Crystals of space group P-6m2 that contain phosphorus: density, density of states near the Fermi level and lattice parameter a

For 10 crystals of space group P-6m2 that contain phosphorus, the table gives density, density of states near the Fermi level and lattice parameter a as calculated with LDA in SIESTA 5.4.2.

| crystal | density (g/cm³) | DOS within 0.2 eV of the Fermi level (states/eV per atom) | a (Å) |
|---|---|---|---|
| NbSbP2Br2 | 5.792 | 0.54 | 3.29 |
| WMoP2Br2 | 7.913 | 0.86 | 3.17 |
| TaSbP2I2 | 6.612 | 0.43 | 3.79 |
| ScIn2AsP2 | 4.328 | 0.14 | 4.41 |
| WPBr | 9.347 | 0.79 | 3.15 |
| WMoP2Cl2 | 6.934 | 0.73 | 3.01 |
| VInP2Br2 | 4.910 | 0.53 | 3.62 |
| WPCl | 8.455 | 0.64 | 2.99 |
| TiBPN | 3.687 | 0.25 | 3.27 |
| WPF | 9.148 | 0.85 | 2.79 |

The density of states near the Fermi level and the lattice parameter a tend to move in opposite directions: a crystal whose density of states near the Fermi level is higher usually has a smaller lattice parameter a. Compare WMoP2Br2 with WPCl: WMoP2Br2 has the higher density of states near the Fermi level, 0.86 states/eV per atom against 0.64 states/eV per atom, and still its lattice parameter a (3.17 Å) is larger than that of WPCl (2.99 Å). Likewise, VInP2Br2 has a higher density of states near the Fermi level than TiBPN (0.53 states/eV per atom vs. 0.25 states/eV per atom), and still the lattice parameter a of VInP2Br2, 3.62 Å, is larger than that of TiBPN, 3.27 Å.

LDA usually gives volumes slightly smaller than measured, and so densities slightly too high. These calculations say nothing about whether each crystal can be made, and a few exist only on paper.